Distance to the site's neighbours and change in volume per atom across point defects in crystals that contain zirconium

Table below has 10 point defects in crystals that contain zirconium. Columns: distance to the site's neighbours and change in volume per atom. All values calculated with r2SCAN in GPAW 26.7.0.

```
crystal      crystal structure                      defect  mean distance to neighbours (Å)  change in volume (%)
ZrTiAl2Sb2                F222                      25% As                            3.096                 −3.44
Zr10AlGaSn6              P-31m                      10% Hf                            3.027                 −0.33
ZrV2               cubic Laves   W-doped, cell of 24 atoms                            2.994                 −1.76
ZrGa3                   I4/mmm                    16.7% Al                            2.903                 −0.07
Zr2Fe                   I4/mcm                      25% Mn                            2.739                  0.31
ZrN                  rock salt   F-doped, cell of 32 atoms                            2.489                  1.17
Zr2CN                   P4/mmm                    16.7% Hf                            2.318                 −0.66
ZrC                     P6_3mc  Sn-doped, cell of 36 atoms                            2.214                  0.06
Zr3CN2                   P-6m2                    16.7% Mo                            2.213                 −2.99
ZrTiC2                    R-3m                       25% W                            2.193                 −0.62
```

- Sorting by change in volume per atom says little about distance to the site's neighbours here.
- Distance to the site's neighbours runs from 2.193 Å for ZrTiC2 with 25% W up to 3.096 Å for ZrTiAl2Sb2 with 25% As.
- Split the table. The 4 crystals that contain carbon have a mean distance to the site's neighbours of 2.235 Å. The remaining ones have 2.875 Å.